Here we look at 11 crystals of space group Pmn2_1 that contain selenium. For each one the table gives band gap and volume per atom, calculated with PBEsol using VASP.

```
crystal     band gap (eV)  volume per atom (Å³)
AlAuSeS             0.000                19.102
Cu3PSe4             0.000                20.012
TiNbSe4             0.000                20.984
MgCuSe2             0.000                22.858
Ag3PSe4             0.342                23.299
MgZnSe2             1.814                24.254
GaAgSe2             0.000                24.634
ZnCdSe2             0.735                25.154
CdPbSe2             0.568                26.308
Pb2SeS              0.164                27.113
Ba2CdHgSe4          0.952                29.703
```

Although MgZnSe2 and GaAgSe2 agree closely in volume per atom (24.254 Å³ against 24.634 Å³), they differ clearly in band gap. The values are 1.814 eV and 0.000 eV. Sorting the rows by volume per atom reveals a pattern. Crystals whose volume per atom is larger tend to have a band gap that is larger, though not in every case. Pb2SeS and MgZnSe2 go against this tendency. Pb2SeS has the larger volume per atom of the two (27.113 Å³ and 24.254 Å³), but its band gap of 0.164 eV is smaller than that of MgZnSe2, which is 1.814 eV.

PBEsol usually gives band gaps that are smaller than those found by measurement.